Elastic constant C33, mean nearest-neighbour distance, bulk modulus and maximum zone-centre phonon frequency without LO shift of crystals that contain gallium

The table below lists elastic constant C33, mean nearest-neighbour distance, bulk modulus and maximum zone-centre phonon frequency without LO shift for 11 crystals that contain gallium. These are calculated values, obtained with PBEsol using VASP.

| crystal | C33 (GPa) | mean nearest-neighbour distance (Å) | bulk modulus (GPa) | max. phonon at Γ, no LO shift (cm⁻¹) |
|---|---|---|---|---|
| GaIn2Cu3O6 (P-3m1) | 385.1 | 1.9048 | 141.11 | 718 |
| Al2GaNi2 (P3m1) | 318.2 | 2.4127 | 143.77 | 369 |
| GaB2P3 (P3m1) | 312.1 | 2.0176 | 123.19 | 750 |
| Ga2Mo3 (P4/mbm) | 310.9 | 2.5187 | 219.54 | 332 |
| Ga2CO (P3m1) | 216.3 | 1.9685 | 142.47 | 653 |
| Ga2Cu (CdI2 type) | 208.2 | 2.5338 | 92.75 | 210 |
| GaAu2 (I4/mmm) | 172.7 | 2.7627 | 132.69 | 130 |
| Al3GaAs3P (R3m) | 147.1 | 2.4221 | 75.11 | 432 |
| GaInSbP (P4mm) | 76.5 | 2.5923 | 49.75 | 287 |
| Ga4InSb5 (I-4) | 75.8 | 2.6665 | 49.23 | 215 |
| GaAuSiSe4 (I-4) | 59.6 | 2.3606 | 39.72 | 405 |

The highest bulk modulus in the table belongs to Ga2Mo3 (219.54 GPa), and the lowest to GaAuSiSe4 (39.72 GPa). If you compare elastic constants C33 and bulk moduli, the crystals with the higher elastic constants C33 mostly also have the higher bulk moduli. GaIn2Cu3O6 and Ga2Mo3 are a case where the trend breaks. Although GaIn2Cu3O6 has the higher elastic constant C33, at 385.1 GPa versus 310.9 GPa, its bulk modulus is lower, at 141.11 GPa versus 219.54 GPa. Another exception shows up when GaB2P3 is compared with Ga2CO. The elastic constant C33 of GaB2P3 is higher, 312.1 GPa against 216.3 GPa, yet its bulk modulus is lower: 123.19 GPa for GaB2P3 and 142.47 GPa for Ga2CO.